**Table of ionisation energy and minimum direct gap for films with (010) faces**

For 15 films with (010) faces, the table gives ionisation energy and minimum direct gap as calculated with r2SCAN in the unnamed code. Before these calculations, all structures had been relaxed with PBEsol.

| crystal | crystal structure | film | ionisation energy (eV) | minimum direct gap (eV) |
|---|---|---|---|---|
| SnO2(010) | Pbca | 9.7 Å | 8.5 | 2.31 |
| SiO2(010) | Pna2_1 | 10.6 Å | 8.3 | 4.39 |
| GeTe2O6(010) | P2_1/c | 10.3 Å | 7.1 | 3.01 |
| MgZn3O4(010) | Cm | 6.5 Å | 6.1 | 2.29 |
| Ta2O5(010) | Pmmn | 6.5 Å | 5.9 | 3.48 |
| Al3SbAsP(010) | Cm | 8.2 Å | 5.6 | 1.54 |
| Ga5InP6(010) | Cm | 17.5 Å | 5.5 | 1.74 |
| Al2GaBSb2As2(010) | Cm | 10.0 Å | 5.3 | 1.04 |
| AlGaIn2As4(010) | Cm | 10.4 Å | 5.2 | 1.33 |
| Si5Ge3C2(010) | Cm | 3.5 Å | 5.1 | 0.93 |
| In2Ag3BiO6(010) | C2/m | 15.3 Å | 5.1 | 1.93 |
| ScGe2SbTe5(010) | Cm | 5.9 Å | 4.7 | 1.08 |
| Ge2BiSbTe5(010) | Cm | 12.1 Å | 4.6 | 0.58 |
| SrCaCd4Sb4(010) | C2/m | 7.0 Å | 4.2 | 0.73 |
| AlIn2Cu3O6(010) | C2/m | 4.7 Å | 4.2 | 0.55 |

The minimum direct gap is largest for SiO2(010) and smallest for AlIn2Cu3O6(010), at 4.39 eV and 0.55 eV. Crystals with a larger minimum direct gap mostly have a higher ionisation energy as well. One exception is In2Ag3BiO6(010). Its minimum direct gap is larger than that of Al2GaBSb2As2(010), 1.93 eV against 1.04 eV, but its ionisation energy is lower, 5.1 eV against 5.3 eV.